# A computational survey of minimum direct gap, electron affinity and ionisation energy in films with (10-10) faces

We report the minimum direct gap, electron affinity and ionisation energy of 9 films with (10-10) faces. All values were obtained from LDA calculations performed with VASP. The crystal structures entering these calculations had been optimized with PBE.

\begin{tabular}{lrrrrr}
\hline
crystal & crystal structure & film & minimum direct gap (eV) & electron affinity (eV) & ionisation energy (eV) \\
\hline
SiGe3(10-10) & P6\_3mc & 3.5 Å, H-capped & 1.536 & 3.5 & 5.04 \\
BP(10-10) & wurtzite & 13.9 Å & 1.405 & 4.7 & 5.16 \\
InAs(10-10) & wurtzite & 7.5 Å & 0.712 & 4.4 & 5.16 \\
AlIn5N6(10-10) & P31m & 15.8 Å & 0.455 & 5.2 & 5.68 \\
ScInS3(10-10) & P6\_3/mmc & 14.4 Å & 0.774 & 5.0 & 5.80 \\
AlN(10-10) & wurtzite & 8.1 Å & 2.576 & 3.4 & 5.93 \\
MgZnSe2(10-10) & P6\_3mc & 3.6 Å & 2.295 & 3.9 & 6.20 \\
ZnO(10-10) & wurtzite & 8.5 Å & 0.999 & 5.2 & 6.23 \\
AgHF2(10-10) & R-3m & 8.9 Å & 0.756 & 6.0 & 6.72 \\
\hline
\end{tabular}

The minimum direct gap ranges from 0.455 eV for AlIn5N6(10-10) to 2.576 eV for AlN(10-10). In general, the minimum direct gap is smaller where the electron affinity is larger, although the relation is not strict.

One departure from the trend concerns ZnO(10-10) and InAs(10-10): the electron affinity of ZnO(10-10) is larger (5.2 eV versus 4.4 eV), yet its minimum direct gap (0.999 eV) is larger than that of InAs(10-10) (0.712 eV). The 3 crystals that contain indium have a mean minimum direct gap of 0.647 eV, compared with 1.595 eV for the remaining entries.